For 7 crystals of space group P-43m, the density, band gap and effective electron mass were calculated with PBE in VASP. The values are given below.

| crystal | density (g/cm³) | band gap (eV) | electron mass (mₑ) |
|---|---|---|---|
| Na5Li3O4 | 2.22 | 2.61 | 0.41 |
| NbCu3S4 | 4.02 | 1.67 | 1.27 |
| NbAg3S4 | 4.01 | 1.67 | 1.38 |
| K4SeS4 | 2.13 | 1.40 | 1.47 |
| MgZn3O4 | 4.79 | 1.27 | 0.20 |
| CuAg3I4 | 5.45 | 1.10 | 0.17 |
| Y3ZnTlAs4 | 4.71 | 1.02 | 0.71 |

K4SeS4 has the largest effective electron mass (1.47 mₑ) and CuAg3I4 the smallest effective electron mass (0.17 mₑ). A tendency is seen for the density to be lower in crystals whose effective electron mass is larger. An exception is NbCu3S4: its effective electron mass is larger than that of Na5Li3O4 (1.27 mₑ against 0.41 mₑ), yet its density is higher (4.02 g/cm³ against 2.22 g/cm³). The 3 crystals that contain sulfur have a mean effective electron mass of 1.37 mₑ, the others one of 0.37 mₑ.